## Crystals of space group P6_3/mmc that contain tellurium compared by lattice parameter a, formation energy and density

This entry covers 7 crystals of space group P6_3/mmc that contain tellurium. Their lattice parameter a, formation energy and density were calculated with LDA, using SIESTA 5.4.2. The column of mean atomic mass comes from the formula, not from the calculations.

```
crystal   a (Å)  formation energy (eV/atom)  mean atomic mass (u)  density (g/cm³)
NaLiTe2   4.693                     −0.6972                  71.3            4.492
GaTe      4.048                     −0.3021                  98.7            5.596
Ni2SbTe2  3.865                     −0.1839                  98.9            8.222
Cr2SbTe2  3.839                      0.0697                  96.2            7.099
TaTe2     3.637                     −0.2814                 145.4            9.592
VTe2      3.534                     −0.2701                 102.0            7.091
WTe2      3.500                      0.0013                 146.3           10.008
```

The largest lattice parameter a here is 4.693 Å, for NaLiTe2. The smallest is 3.500 Å, for WTe2. Where the lattice parameter a is larger, the mean atomic mass is mostly lower. GaTe has a larger lattice parameter a than Cr2SbTe2, at 4.048 Å against 3.839 Å. Yet its mean atomic mass is higher, at 98.7 u against 96.2 u.